Calculated outward shift of the neighbours, maximum gap near the Fermi level, defect formation energy and maximum shift of a host atom for sulfur vacancies

Listed here are 10 sulfur vacancies and their outward shift of the neighbours, maximum gap near the Fermi level, defect formation energy and maximum shift of a host atom, each value calculated by GPAW with PBEsol.

| crystal | crystal structure | defect | mean outward shift of neighbours (Å) | max. gap near the Fermi level (eV) | defect formation energy (eV) | max. shift of a host atom (Å) |
|---|---|---|---|---|---|---|
| ZnS | Imm2 | S vacancy, +0.75% biaxial strain in the (110) plane, cell of 31 atoms | -0.22 | 2.16 | 2.184 | 0.57 |
| In2SeS | – | S vacancy, sheet, cell of 35 atoms | -0.25 | 0.96 | 2.449 | 0.29 |
| Hf2SnS6 | – | S vacancy (next to 3 Hf), sheet, cell of 26 atoms | 0.31 | 1.07 | 2.682 | 0.51 |
| Cd3Se2S | P3m1 | S vacancy (site 1 of 2), cell of 35 atoms | -0.36 | 0.83 | 2.813 | 0.84 |
| Ga6Te3SeS2 | – | S vacancy, sheet, cell of 35 atoms | -0.19 | 0.52 | 3.238 | 0.21 |
| Zn2TeS | P3m1 | S vacancy, cell of 35 atoms | -0.15 | 0.43 | 3.446 | 0.93 |
| Na3TaS4 | P-43m | S vacancy, cell of 31 atoms | 0.28 | 1.76 | 3.727 | 0.28 |
| Zn6TeSeS4 | P3m1 | S vacancy (site 2 of 4), cell of 35 atoms | -0.06 | 0.25 | 3.754 | 0.75 |
| MgZn2S3 | I-4m2 | S vacancy (next to 4 Zn), cell of 29 atoms | -0.25 | 2.31 | 3.817 | 0.52 |
| Zn6SeS5 | P3m1 | S vacancy (site 4 of 5), cell of 35 atoms | -0.31 | 1.43 | 3.828 | 0.56 |

Between defect formation energy and maximum shift of a host atom the table shows no evident link. The S vacancy in Na3TaS4 and the S vacancy in Zn6TeSeS4 have nearly equal defect formation energy (3.727 eV, 3.754 eV) but clearly different maximum shift of a host atom (0.28 Å, 0.75 Å).

Each defect is neutral, and its energy is for atoms exchanged with the pure elements.